So what we're looking at is band gap and volume per atom for 8 crystals that contain sulfur, all calculated with HSE06+D3 in VASP 6.6.1.

```
crystal     structure  band gap (eV)  volume per atom (Å³)
In8Se7S           R3m            1.2                 29.90
Zr3Se5S            R3            1.1                 25.50
Zr2Se3S         P-3m1            1.1                 25.31
Ga2SeS             Cm            2.1                 24.70
BiSbS4             Cm            1.7                 24.08
HfS2             R-3m            1.9                 23.21
ZrS3           P2_1/m            2.0                 21.10
H2C9S2I2N2        P-1            2.2                 16.82
```

For volume per atom, the two ends are In8Se7S at 29.90 Å³ and H2C9S2I2N2 at 16.82 Å³. A crystal with a larger band gap here usually has a smaller volume per atom, though it isn't a strict rule. If you compare Ga2SeS with HfS2, it goes against the trend. Ga2SeS has the larger band gap (2.1 eV against 1.9 eV), and still its volume per atom (24.70 Å³) is larger than that of HfS2 (23.21 Å³). Take the 4 crystals that contain selenium. Their mean volume per atom is 26.35 Å³. For the remaining crystals it's 21.30 Å³.